### Formation energy and basal-plane Drude plasma energy for a set of crystals of space group I4mm

What follows is a table of 11 crystals of space group I4mm with their formation energy and basal-plane Drude plasma energy, each value calculated with PBEsol in VASP.

```
crystal     formation energy (eV/atom)  basal-plane Drude plasma energy (eV)
TiTaNbC3                        -0.779                                   6.4
ZrHf2CN2                        -1.698                                   7.3
Cu2AuPdSn2                      -0.214                                   7.6
TiAlCo                          -0.465                                   3.4
TiWGe                           -0.259                                   3.1
SrMg2InSn                       -0.418                                   4.6
FeCoPt                          -0.051                                   6.4
CoRhRu                           0.096                                   7.5
SrMg2InGe                       -0.412                                   4.7
LaRhPb3                         -0.344                                   3.1
TiTa2SiC2                       -0.448                                   3.1
```

Sorting the table by basal-plane Drude plasma energy does not bring the formation energy into any recognisable order. The mean formation energy is -0.975 eV/atom for the 3 crystals that contain carbon and -0.258 eV/atom for all the others.